The values of electron affinity and mean nearest-neighbour distance in this table are calculated, not measured. They come from PBE runs in GPAW for 14 films that contain magnesium.

```
crystal,crystal structure,film,electron affinity (eV),mean nearest-neighbour distance (Å)
MgTi2O5(010),Cmcm,9.8 Å,5.132,1.8749
MgCdO2(110),P4/mmm,6.9 Å,3.820,2.1875
Mg2GeSe3(11-20),P-3m1,7.9 Å,3.639,2.5801
MgC2(001),I4/mmm,5.6 Å,3.617,1.5766
MgZnSe2(11-20),R3m,6.2 Å,3.595,2.4616
MgSnPb4S6(110),P2/m,3.6 Å,3.563,2.6091
MgZnO2(110),P4/mmm,6.4 Å,3.442,2.1298
Mg2Sn(111),antifluorite,3.9 Å,3.370,2.8851
MgTe(110),zinc blende,16.1 Å,3.360,2.7816
MgSn2O3(010),P2_1/m,8.0 Å,3.163,2.0656
Mg4CdO5(010),Immm,6.6 Å,2.867,2.1465
CaMgS2(10-10),R-3m,5.6 Å,2.552,2.5515
CaMgF4(010),Cmmm,10.7 Å,2.349,2.0729
MgO(001),rock salt,4.2 Å,1.960,2.1265
```

Knowing the electron affinity of a crystal in this table says little about its mean nearest-neighbour distance. The largest electron affinity here is 5.132 eV, for MgTi2O5(010). The smallest is 1.960 eV, for MgO(001).